# Computed maximum shift of a host atom, outward shift of the neighbours and density of states near the Fermi level for point defects in crystals that contain tin

Using GPAW at the PBE level, I obtained the maximum shift of a host atom, outward shift of the neighbours and density of states near the Fermi level for 8 point defects in crystals that contain tin, as tabulated below.

```
crystal     crystal structure                                                                       defect  max. shift of a host atom (Å)  mean outward shift of neighbours (Å)  DOS within 0.4 eV of the Fermi level (states/eV per atom)
Si5Ge2SnC4               P3m1                            Si-on-Ge antisite (3-fold site), cell of 36 atoms                            0.1                                   0.0                                                        0.2
SnGeSiC                   R3m  Ge-on-Si antisite, −2% biaxial strain in the (0001) plane, cell of 28 atoms                            0.1                                   0.1                                                        0.1
GeSn                     R-3m                                          Sn-on-Ge antisite, cell of 28 atoms                            0.1                                   0.1                                                        0.1
Si2Ge3Sn                 P3m1                                          Si-on-Sn antisite, cell of 24 atoms                            0.2                                  −0.2                                                        0.1
Si3GeSnC3                P3m1                          C vacancy (next to 3 Si and 1 Sn), cell of 31 atoms                            0.4                                  −0.1                                                        0.2
Ge2SnPb2C                P3m1                                  Ge vacancy (next to 4 Pb), cell of 23 atoms                            0.5                                  −0.4                                                        0.4
Si4Ge2SnC3               P3m1                                   Ge vacancy (3-fold site), cell of 29 atoms                            0.5                                  −0.5                                                        0.2
GeSn7                   P-43m                         Sn vacancy (next to 1 Ge and 3 Sn), cell of 31 atoms                            0.6                                  −0.5                                                        0.3
```

Across the table, the maximum shift of a host atom and the outward shift of the neighbours broadly move in opposite directions. An exception: the C vacancy in Si3GeSnC3 has a larger maximum shift of a host atom than the Si-on-Sn antisite in Si2Ge3Sn (0.4 Å against 0.2 Å), yet its outward shift of the neighbours of −0.1 Å is larger than the −0.2 Å of the Si-on-Sn antisite in Si2Ge3Sn.